Here we report calculated Young's modulus, volume per atom and density for 10 crystals of four elements. All values come from Stillinger-Weber calculations run in LAMMPS.

| crystal | structure | Young's modulus (GPa) | volume per atom (Å³) | density (g/cm³) |
|---|---|---|---|---|
| Cd6HgTe6Se | Cm | 53 | 32.98 | 6.184 |
| ZnCdHgTe3 | Imm2 | 47 | 31.90 | 6.603 |
| Zn2CdHg3Te6 | P1 | 46 | 31.87 | 6.993 |
| CdHgTeSe | R3m | 51 | 30.68 | 7.032 |
| CdHg3Te2S2 | Cmm2 | 50 | 29.08 | 7.378 |
| Cd3Hg3TeS5 | P3m1 | 72 | 26.31 | 6.453 |
| Zn4HgTe2Se3 | R3m | 68 | 25.77 | 6.149 |
| Zn3Cd3Se5S | P3m1 | 83 | 24.66 | 5.388 |
| Zn6CdHgSe8 | Cm | 72 | 23.97 | 5.790 |
| Zn3Cd2HgS6 | Pm | 78 | 22.21 | 5.071 |

Crystals with a higher Young's modulus tend to have a lower density, though not necessarily without exceptions. CdHgTeSe and ZnCdHgTe3 run against this pattern. CdHgTeSe has the higher Young's modulus (51 GPa vs. 47 GPa), and still its density, 7.032 g/cm³, is higher than the 6.603 g/cm³ found for ZnCdHgTe3.